Table of volume per atom and density for crystals of space group R-3m

This table contains calculated volume per atom and density for 13 crystals of space group R-3m. Method: rVV10. Program: the unnamed code. Unlike the other quantities, the mean atomic mass requires no calculation beyond the formula.

```
crystal	mean atomic mass (u)	volume per atom (Å³)	density (g/cm³)
Si2C3	18.44	10.23	2.99
Ga2S3	47.13	19.59	3.99
MgCl2	31.74	22.41	2.35
In3Ge2	97.94	25.18	6.46
ZrSe2	83.06	26.30	5.24
Bi2Se2S	121.59	28.85	7.00
Ge4Te3Se	94.04	28.98	5.39
Bi2TeS2	121.94	29.77	6.80
GeBi2Te2Se2	129.10	30.14	7.11
Bi8Te9	165.90	36.23	7.60
GeI2	108.81	36.76	4.92
SnI2	124.17	41.65	4.95
PbI2	153.67	43.03	5.93
```

Of all entries, PbI2 has the largest volume per atom, 43.03 Å³, and Si2C3 the smallest volume per atom, 10.23 Å³. Crystals with a higher mean atomic mass tend to have a larger volume per atom. Against the trend, Bi2TeS2, although its mean atomic mass (121.94 u) is higher than that of GeI2 (108.81 u), has a volume per atom of 29.77 Å³, which is smaller than the 36.76 Å³ of GeI2. Bi8Te9 and SnI2 also depart from the tendency. Bi8Te9 has the higher mean atomic mass (165.90 u vs. 124.17 u) but the smaller volume per atom (36.23 Å³ vs. 41.65 Å³). Going down the group, the volume per atom grows steadily: GeI2 36.76 Å³, SnI2 41.65 Å³, PbI2 43.03 Å³. For the 3 entries that contain iodine, the mean volume per atom is 40.48 Å³, compared with 25.77 Å³ for all other entries.